### Effective hole mass and layer spacing for a set of sheets that contain sulfur

Calculations with VASP 6.6.1 at the PBE+D3(BJ) level furnish the effective hole mass and layer spacing of the 12 sheets that contain sulfur collected in the following table.

| crystal | form | hole mass (mₑ) | layer spacing (Å) |
|---|---|---|---|
| W5Se4S6 | 2 layers | 1.019 | 6.26 |
| WMoS4 | 3 layers | 0.731 | 6.07 |
| W2MoTeS5 | 2 layers | 1.354 | 6.32 |
| ZrHf2Se4S2 | 2 layers | 0.185 | 6.00 |
| Sn4SeS7 | 2 layers | 0.426 | 5.88 |
| WS2 | 3 layers | 0.690 | 6.06 |
| W2MoS6 | 2 layers | 1.055 | 6.05 |
| PtS2 | 2 layers | 0.500 | 4.80 |
| Sn2Se3S | 3 layers | 0.364 | 5.99 |
| MgAl2S4 | 2 layers | 0.671 | 12.13 |
| Sn5SeS9 | 2 layers | 0.461 | 5.86 |
| WMo2Se3S3 | 2 layers | 1.142 | 6.26 |

A larger layer spacing tends to accompany a larger effective hole mass in this table. Compare ZrHf2Se4S2 with PtS2: the layer spacing is larger for ZrHf2Se4S2 (6.00 Å, against 4.80 Å), whereas the effective hole mass is smaller (0.185 mₑ, against 0.500 mₑ). With layer spacings of 6.00 Å and 6.06 Å, ZrHf2Se4S2 and WS2 are hardly distinguishable in this respect, yet the effective hole mass is 0.185 mₑ for the one and 0.690 mₑ for the other.